## Density of states near the Fermi level and distance to the site's neighbours across point defects in crystals that contain ruthenium

For 11 point defects in crystals that contain ruthenium, I give the density of states near the Fermi level and distance to the site's neighbours below. These are calculated values, obtained with PBEsol as implemented in VASP.

| crystal | crystal structure | defect | DOS within 0.4 eV of the Fermi level (states/eV per atom) | mean distance to neighbours (Å) |
|---|---|---|---|---|
| IrRuO4 | P-42_1m | Bi-doped, cell of 24 atoms | 0.54 | 2.147 |
| TaCo2Ru | P4/mmm | Ni-doped, cell of 32 atoms | 1.04 | 2.578 |
| PtRu5 | Pmmn | 10% Ni | 1.03 | 2.648 |
| RhRu | P-3m1 | 6.25% Pt | 1.17 | 2.697 |
| IrRu5 | P-6m2 | 5% Ag | 0.91 | 2.699 |
| Al7Cu2Ru5 | P4/mmm | 14.3% Ge | 0.44 | 2.739 |
| Al4CuRu | P4/mmm | 6.25% Zn | 0.37 | 2.742 |
| Al3NiRu2 | Cmmm | 25% Au, +0.75% biaxial strain in the (001) plane | 0.35 | 2.762 |
| Al3Ru2 | I4/mmm | Hg-doped, cell of 25 atoms | 0.32 | 2.842 |
| Zr3Ru2WSi3 | Amm2 | 11.1% Hf | 0.38 | 2.857 |
| Ti5Al10Ru | P4mm | 20% Hf | 0.51 | 2.857 |

Mean distance to the site's neighbours: 2.788 Å for the 5 crystals that contain aluminium, 2.604 Å for all others. Where the density of states near the Fermi level is higher, the distance to the site's neighbours is usually smaller. I note an exception in RhRu with 6.25% Pt and Bi-doped IrRuO4. The density of states near the Fermi level is 1.17 states/eV per atom for RhRu with 6.25% Pt and 0.54 states/eV per atom for Bi-doped IrRuO4, and the distance to the site's neighbours is 2.697 Å and 2.147 Å, so the distance to the site's neighbours of RhRu with 6.25% Pt is larger.